**Computed minimum optical phonon frequency, Debye temperature and mean nearest-neighbour distance of crystals of three elements**

For 12 crystals of three elements, the minimum optical phonon frequency, Debye temperature and mean nearest-neighbour distance were calculated with PBEsol, using VASP, and are given in the following table.

\begin{tabular}{lrrr}
\hline
crystal & min. optical phonon at Γ (cm⁻¹) & elastic Debye temperature (K) & mean nearest-neighbour distance (Å) \\
\hline
TiSiN2 (R-3m) & 277.30 & 1123 & 1.975 \\
B3PN2 (P3m1) & 246.26 & 1262 & 1.620 \\
HfNbSi (Ima2) & 121.67 & 447 & 2.645 \\
SrCa2P2 (P-3m1) & 109.09 & 322 & 2.897 \\
NiRuGe2 (P4/mmm) & 105.25 & 313 & 2.553 \\
LaPO4 (I4\_1/amd) & 103.12 & 395 & 1.703 \\
FeNiPt2 (P4/mmm) & 103.00 & 366 & 2.632 \\
Ti3Ru2W (P4/mmm) & 101.72 & 427 & 2.656 \\
NiPt2Sn (P4/mmm) & 77.81 & 309 & 2.764 \\
Cu3PSe4 (P-43m) & 60.61 & 254 & 2.353 \\
K3BrO (Pm-3m) & 50.36 & 256 & 2.802 \\
CdHgS2 (P3m1) & 32.74 & 186 & 2.534 \\
\hline
\end{tabular}

The highest minimum optical phonon frequency in the table belongs to TiSiN2, with 277.30 cm⁻¹, and the lowest to CdHgS2, with 32.74 cm⁻¹. The Debye temperature and the minimum optical phonon frequency tend to rise together across the table. Of Ti3Ru2W and SrCa2P2, it is Ti3Ru2W that has the higher Debye temperature (427 K, against 322 K for SrCa2P2). Its minimum optical phonon frequency, however, is lower: 101.72 cm⁻¹ against 109.09 cm⁻¹. The tendency is also violated by FeNiPt2 relative to NiRuGe2. With 366 K, the Debye temperature of FeNiPt2 is higher than the 313 K of NiRuGe2, whereas the minimum optical phonon frequency of FeNiPt2 is lower, at 103.00 cm⁻¹ against 105.25 cm⁻¹.